Calculation setup: r2SCAN+rVV10, code unnamed. The table gives maximum atomic spin moment and maximum gap near the Fermi level for 8 point defects in crystals that contain zirconium. Geometries come from an earlier relaxation with r2SCAN.

```
crystal      crystal structure                                      defect  max. spin moment of an atom (μB)  max. gap near the Fermi level (eV)
ZrTiPb2O6                 P4mm                  In-doped, cell of 30 atoms                              0.16                                 0.9
ZrO2                    Pca2_1                   N-doped, cell of 24 atoms                              0.65                                 2.2
ScZrTaO6                P4_2nm                Ta vacancy, cell of 35 atoms                              1.11                                 2.4
Ba4Zr3SnO12             P4/mmm  Zr vacancy (site 1 of 2), cell of 39 atoms                              0.51                                 2.6
Ba3Zr2O7                I4/mmm   O vacancy (site 2 of 3), cell of 23 atoms                              0.00                                 2.8
ZrTi3O8                     Pm           Ti interstitial, cell of 25 atoms                              0.68                                 3.0
ZrHf3O8                  I-42m  Hf vacancy (site 1 of 2), cell of 23 atoms                              0.74                                 3.3
ZrTiO4                    C2/m                  Nb-doped, cell of 36 atoms                              0.24                                 3.7
```

In this set, maximum gap near the Fermi level does not follow maximum atomic spin moment in any clear way. The maximum atomic spin moment of the Ta vacancy in ScZrTaO6 is the largest in the set (1.11 μB), and that of the O vacancy in Ba3Zr2O7 is the smallest (0.00 μB).